Screening crystals of two elements by effective electron mass, minimum direct gap and effective hole mass

The table below lists the effective electron mass, minimum direct gap and effective hole mass of 15 crystals of two elements, calculated with LDA in GPAW. The crystal structures used here had been relaxed beforehand with r2SCAN+D3(BJ). The mean atomic mass is not a calculated result. It follows directly from the chemical formula.

| crystal | structure | electron mass (mₑ) | minimum direct gap (eV) | hole mass (mₑ) | mean atomic mass (u) |
|---|---|---|---|---|---|
| HfSe2 | CdI2 type | 0.42 | 1.25 | 0.219 | 112.14 |
| BiCl | C2/m | 0.15 | 0.40 | 0.262 | 122.22 |
| CuI | P3m1 | 0.20 | 1.37 | 0.634 | 95.22 |
| SiP2 | Pbam | 0.31 | 1.08 | 0.645 | 30.01 |
| MgI2 | CdI2 type | 0.23 | 3.45 | 0.648 | 92.70 |
| HfS2 | CdI2 type | 0.56 | 1.70 | 0.721 | 80.87 |
| MoSe2 | R3m | 0.61 | 1.45 | 0.944 | 84.63 |
| HCl | Cmc2_1 | 0.44 | 5.36 | 1.453 | 18.23 |
| InBr3 | C2/m | 0.37 | 2.33 | 1.514 | 88.63 |
| BrF3 | Cmc2_1 | 1.36 | 2.30 | 1.867 | 34.22 |
| SO2 | Aea2 | 2.52 | 3.17 | 1.890 | 21.35 |
| BeI2 | Ibam | 0.42 | 4.20 | 2.221 | 87.60 |
| SiBr4 | P2_1/c | 0.55 | 3.90 | 2.475 | 69.54 |
| BeBr2 | Ibam | 0.29 | 5.10 | 2.593 | 56.27 |
| BeCl2 | Ibam | 0.37 | 6.35 | 2.921 | 26.64 |

- The minimum direct gap ranges from 0.40 eV for BiCl to 6.35 eV for BeCl2.
- Crystals with a larger minimum direct gap tend to have a larger effective hole mass as well, though not without exceptions.
- MgI2 goes against the trend when set beside BrF3. Its minimum direct gap is larger, 3.45 eV against 2.30 eV, while its effective hole mass is smaller, 0.648 mₑ against 1.867 mₑ.
- Replacing one element by the member below it in the same group lowers the minimum direct gap at every step: BeCl2 6.35 eV, BeBr2 5.10 eV, BeI2 4.20 eV.